### The density of states near the Fermi level and maximum atomic spin moment of point defects in crystals that contain oxygen

Calculations with PBE in SIESTA 5.4.2 give the density of states near the Fermi level and maximum atomic spin moment for each of the 12 point defects in crystals that contain oxygen in the table. Before these calculations, the structures had been relaxed with PBEsol.

| crystal | crystal structure | defect | DOS within 0.4 eV of the Fermi level (states/eV per atom) | max. spin moment of an atom (μB) |
|---|---|---|---|---|
| LiTi2O4 | Imm2 | Mo-doped, cell of 35 atoms | 0.21 | 0.9 |
| VCr2O4 | spinel | V vacancy, cell of 27 atoms | 0.23 | 2.9 |
| Al2NiO4 | spinel | Ni vacancy, cell of 27 atoms | 0.28 | 1.8 |
| Sr2HfRuO6 | I4/m | Pb-doped, cell of 30 atoms | 0.29 | 1.3 |
| HfVO4 | Cmmm | In-doped, cell of 24 atoms | 0.30 | 0.9 |
| CoPtO2 | R-3m | Co-on-Pt antisite, cell of 28 atoms | 0.34 | 1.3 |
| NbV2WO8 | Cmm2 | V vacancy (site 1 of 2), cell of 23 atoms | 0.36 | 1.5 |
| CaIrO3 | Cmcm | Ta-doped, cell of 30 atoms | 0.37 | 0.5 |
| TiV3O8 | C2/m | Bi-doped, cell of 36 atoms | 0.37 | 1.0 |
| LaFeO3 | R-3c | 12.5% Cd | 0.48 | 3.0 |
| VO2 | P4_2/mnm | O vacancy, cell of 23 atoms | 0.51 | 1.3 |
| BeCu3O4 | P3m1 | 6.25% N | 0.82 | 0.0 |

No clear connection between the maximum atomic spin moment and the density of states near the Fermi level can be read from this table.